### Density, mean nearest-neighbour distance and minimum direct gap for a set of crystals of two elements

Calculated with r2SCAN in VASP, the density, mean nearest-neighbour distance and minimum direct gap of 10 crystals of two elements are collected in the table below. The mean atomic mass is not a calculated result. It follows directly from the formula.

| crystal | structure | density (g/cm³) | mean nearest-neighbour distance (Å) | mean atomic mass (u) | minimum direct gap (eV) |
|---|---|---|---|---|---|
| SbF3 | ReO3 type | 3.5 | 2.1888 | 44.7 | 1.8 |
| TlBr | CsCl type | 7.4 | 3.4606 | 142.1 | 2.3 |
| Nb2O5 | I4/mmm | 3.3 | 1.9072 | 38.0 | 1.4 |
| TiO2 | P6_3/mmc | 1.8 | 1.8101 | 26.6 | 3.8 |
| ZrS2 | P4_2/nmc | 4.1 | 2.5446 | 51.8 | 1.2 |
| NaN3 | P4/mmm | 2.0 | 1.5503 | 16.3 | 3.1 |
| SiGe5 | I-4m2 | 4.9 | 2.4313 | 65.2 | 0.7 |
| SiGe7 | P-4m2 | 5.0 | 2.4357 | 67.1 | 0.7 |
| HfGe | zinc blende | 7.5 | 2.6232 | 125.6 | 0.4 |
| Sb2O3 | Pccn | 5.8 | 2.0038 | 58.3 | 2.5 |

Where mean atomic mass is higher, mean nearest-neighbour distance is usually larger too. One exception: SiGe5 has the higher mean atomic mass (65.2 u against 51.8 u for ZrS2), yet its mean nearest-neighbour distance (2.4313 Å) is smaller than that of ZrS2 (2.5446 Å). Of all entries, TlBr has the largest mean nearest-neighbour distance at 3.4606 Å, while NaN3 has the smallest at 1.5503 Å.